Computed lattice parameter a and Fermi velocity for crystals of the CsCl type

The table lists 9 crystals of the CsCl type with their lattice parameter a and Fermi velocity. All values come from vdW-DF-cx calculations run in SIESTA 5.4.2.

| crystal | a (Å) | mean Fermi velocity (×10⁵ m/s) |
|---|---|---|
| ZnCu | 2.91 | 13.10 |
| FeRh | 2.98 | 2.99 |
| AlIr | 3.00 | 4.01 |
| ZnAu | 3.12 | 15.09 |
| HfV | 3.28 | 3.12 |
| TiIn | 3.36 | 2.31 |
| NaSi | 3.45 | 11.21 |
| HfIn | 3.50 | 3.86 |
| ZrIn | 3.52 | 3.22 |

In the table, ZnAu has the highest Fermi velocity. That value is 15.09 ×10⁵ m/s. At the other end sits TiIn, with 2.31 ×10⁵ m/s. Put the Fermi velocity next to the lattice parameter a. No clear pattern shows up in this set. Now follow one group down the periodic table: TiIn 2.31 ×10⁵ m/s, ZrIn 3.22 ×10⁵ m/s, HfIn 3.86 ×10⁵ m/s. Only one element changes. The Fermi velocity rises at each step.